For 8 films with (110) faces, the minimum direct gap, electron affinity and ionisation energy were calculated with PBEsol using VASP, and the results are collected in the table below.

```
crystal         crystal structure                     film  minimum direct gap (eV)  electron affinity (eV)  ionisation energy (eV)
ZrO2(110)                       –   7 Å, Zr at the surface                    3.238                     2.7                    5.90
Hg2SeS(110)                     –    9 Å, S at the surface                    0.555                     5.0                    5.52
SiGe(110)             zinc blende         13.7 Å, H-capped                    0.814                     3.6                    4.41
Sc2AlGaN4(110)             P4/mmm                    8.7 Å                    0.468                     3.3                    3.78
LaTaO4(110)                Cmc2_1                    7.6 Å                    3.897                     1.9                    5.81
Mg3ZnO4(110)                    –  12 Å, Zn at the surface                    1.355                     4.5                    5.77
SrSe(110)               rock salt                   11.0 Å                    1.627                     2.4                    4.03
Li3Sb(110)                  Fm-3m                    9.2 Å                    0.868                     2.9                    3.79
```

If the crystals are compared in pairs, the one with the higher ionisation energy usually also has the larger minimum direct gap. Hg2SeS(110) and SrSe(110) go against this tendency. The ionisation energy is higher for Hg2SeS(110) (5.52 eV) than for SrSe(110) (4.03 eV), whereas the minimum direct gap of Hg2SeS(110), 0.555 eV, is smaller than that of SrSe(110), 1.627 eV.

The 3 crystals that contain oxygen have a mean ionisation energy of 5.83 eV, compared with 4.31 eV for the others. With an ionisation energy of 5.81 eV, LaTaO4(110) is very close to Mg3ZnO4(110) (5.77 eV), but the minimum direct gap differs markedly between the two (3.897 eV against 1.355 eV). The highest ionisation energy here is that of ZrO2(110), 5.90 eV, and the lowest is found for Sc2AlGaN4(110), 3.78 eV.